# Net spin moment per atom and density of states near the Fermi level of crystals of space group P4mm

We worked through 9 crystals of space group P4mm in VASP, computing the net spin moment per atom and density of states near the Fermi level of each with PBE, and the results went into the table below.

<table>
<tr><th>crystal</th><th>net moment per atom (μB)</th><th>DOS within 0.2 eV of the Fermi level (states/eV per atom)</th></tr>
<tr><td>Mn3Co3Pt2</td><td>2.061</td><td>1.0</td></tr>
<tr><td>V2SeI2O</td><td>0.533</td><td>0.9</td></tr>
<tr><td>MnFe2Co</td><td>1.996</td><td>0.7</td></tr>
<tr><td>Na2Mn2SbAs</td><td>0.785</td><td>0.7</td></tr>
<tr><td>CoNiSiGe</td><td>0.095</td><td>0.6</td></tr>
<tr><td>Al2AgPtRu2</td><td>0.275</td><td>0.5</td></tr>
<tr><td>ZnCuSn2O4</td><td>0.026</td><td>0.4</td></tr>
<tr><td>MnCu3Sb2</td><td>0.631</td><td>0.4</td></tr>
<tr><td>Al3CoPtRu</td><td>0.049</td><td>0.3</td></tr>
</table>

The largest net spin moment per atom in the table belonged to Mn3Co3Pt2 (2.061 μB), and the smallest net spin moment per atom belonged to ZnCuSn2O4 (0.026 μB). Crystals whose density of states near the Fermi level was higher usually had a net spin moment per atom that was larger as well, with some exceptions. CoNiSiGe and MnCu3Sb2 were among the cases that broke the trend. With 0.6 states/eV per atom, CoNiSiGe had a density of states near the Fermi level that was higher than the 0.4 states/eV per atom of MnCu3Sb2, and still its net spin moment per atom of 0.095 μB was smaller than the 0.631 μB of MnCu3Sb2. When we split the table, the 4 crystals that contain manganese averaged a net spin moment per atom of 1.368 μB and the rest one of 0.196 μB.